## A table of crystals that contain lanthanum with their formation energy, density and volume per atom

We calculated the formation energy, density and volume per atom for 7 crystals that contain lanthanum with rSCAN in VASP. The results are given in the table.

```
crystal,structure,formation energy (eV/atom),density (g/cm³),volume per atom (Å³)
LaSnPb2,P4/mmm,-0.5449,9.5,29.411
LaYO3,P3m1,-3.7996,6.1,14.927
LaScO3,P3m1,-3.6642,5.6,13.826
LaScTa2O8,P2,-3.5009,7.3,12.796
LaPb3,Cu3Au type,-0.5434,10.4,30.229
LiLaAg2,P4/mmm,-0.1030,6.4,23.351
NaLi2LaBi2,P-3m1,-0.8500,6.3,26.179
```

The density was highest for LaPb3 and lowest for LaScO3, with values of 10.4 g/cm³ and 5.6 g/cm³. As a rule, though not without exceptions, the crystals with the higher density were also those with the higher formation energy.

Comparing LaSnPb2 with LiLaAg2 gave a counterexample. The density of LaSnPb2, 9.5 g/cm³, was higher than that of LiLaAg2, 6.4 g/cm³, whereas its formation energy, -0.5449 eV/atom, was lower than the -0.1030 eV/atom found for LiLaAg2. We split the table into the 3 crystals that contain oxygen and the others. The mean density was 6.3 g/cm³ for the first group and 8.2 g/cm³ for the second.